**Crystals that contain tin: shear modulus and bulk modulus**

The shear modulus and bulk modulus of 17 crystals that contain tin are shown below. They were computed with SevenNet at the SevenNet-0 level.

| crystal | shear modulus (GPa) | bulk modulus (GPa) |
|---|---|---|
| Si6GeSnO16 (C2) | 28 | 14.44 |
| SrSnO3 (cubic perovskite) | 79 | 137.13 |
| Ca6SnPbO2 (Fm-3m) | 28 | 49.17 |
| Ni3Ag3Sn2 (Pmm2) | 19 | 98.13 |
| Si3SnC4 (R3m) | 17 | 43.56 |
| CaSnO3 (R-3) | 52 | 121.39 |
| Ba4ZnCdSn2 (R-3m) | 6 | 20.11 |
| Al2GeSnO6 (R3) | 65 | 157.79 |
| GeSnO4 (Pmmm) | 93 | 189.83 |
| SiSnPb2O6 (R-3) | 57 | 177.05 |
| HfSi2SnO8 (C2) | 17 | 29.75 |
| Mg2SnF6 (P-62m) | 22 | 57.67 |
| HfRuSn2O6 (C2/m) | 57 | 105.36 |
| Li2MgSnSe4 (Pc) | 10 | 26.52 |
| ZnSn3Te4 (Pm-3m) | 16 | 37.25 |
| SnPb3S4 (P4/mmm) | 22 | 49.94 |
| V6GeSn (Pm-3) | 48 | 162.90 |

The lowest bulk modulus is found for Si6GeSnO16, with 14.44 GPa. The highest is found for GeSnO4, with 189.83 GPa. The table shows a tendency. The higher the shear modulus, the higher the bulk modulus, in most cases. Compare Si6GeSnO16 and Si3SnC4. The shear modulus is 28 GPa for Si6GeSnO16 and 17 GPa for Si3SnC4. The bulk modulus is 14.44 GPa for Si6GeSnO16 and 43.56 GPa for Si3SnC4. So Si6GeSnO16 has the higher shear modulus but the lower bulk modulus. An additional exception involves Ca6SnPbO2 and Ni3Ag3Sn2. Ca6SnPbO2 has a higher shear modulus, with 28 GPa against 19 GPa for Ni3Ag3Sn2. Its bulk modulus of 49.17 GPa is nevertheless lower than the 98.13 GPa of Ni3Ag3Sn2. The mean bulk modulus is 131.24 GPa for the 4 crystals that contain germanium. It is 73.31 GPa for the rest.